Results for the substitution energy and density of states near the Fermi level of molybdenum-doped crystals

For 12 molybdenum-doped crystals, the substitution energy and density of states near the Fermi level were computed at the PBEsol level with Quantum ESPRESSO 7.5. The values are given in the table.

| crystal | crystal structure | defect | substitution energy (eV) | DOS within 0.4 eV of the Fermi level (states/eV per atom) |
|---|---|---|---|---|
| IrRu | Cm | Mo-doped, cell of 30 atoms | -1.02 | 0.891 |
| TiWCS | P-6m2 | Mo-doped, cell of 32 atoms | -0.53 | 0.439 |
| V | bcc | Mo-doped, cell of 32 atoms | -0.34 | 1.545 |
| Re | hcp | Mo-doped, cell of 36 atoms | 0.52 | 0.847 |
| Cr3Si | Fm-3m | Mo-doped, cell of 32 atoms | 0.52 | 0.949 |
| Ta2RuW | P4/mmm | Mo-doped, cell of 32 atoms | 0.88 | 0.568 |
| HfAl3 | I4/mmm | Mo-doped, cell of 32 atoms | 1.14 | 0.330 |
| NbC | I4/mmm | Mo-doped, −0.8% biaxial strain in the (001) plane, cell of 32 atoms | 1.30 | 0.363 |
| TiB2 | P6/mmm | Mo-doped, cell of 24 atoms | 1.88 | 0.209 |
| ZrHfTiN3 | P3m1 | Mo-doped, +3% biaxial strain in the (0001) plane, cell of 24 atoms | 2.68 | 0.361 |
| HfTi3CN3 | R3m | Mo-doped, +4.5% biaxial strain in the (0001) plane, cell of 32 atoms | 2.68 | 0.355 |
| ZrHfN2 | P-3m1 | Mo-doped, cell of 32 atoms | 3.05 | 0.296 |

Crystals with a higher substitution energy mostly showed a lower density of states near the Fermi level. One deviation concerned Mo-doped Cr3Si and Mo-doped TiWCS. Although Mo-doped Cr3Si had the higher substitution energy, with 0.52 eV against -0.53 eV, its density of states near the Fermi level (0.949 states/eV per atom) was higher than that of Mo-doped TiWCS (0.439 states/eV per atom). Grouping the crystals showed a mean substitution energy of 2.80 eV for the 3 that contain nitrogen, against 0.48 eV for all others. The highest substitution energy in the table was found for Mo-doped ZrHfN2, at 3.05 eV, and the lowest for Mo-doped IrRu, at -1.02 eV. Defect energies were computed for neutral defects, taking the pure elements as the reservoir for exchanged atoms.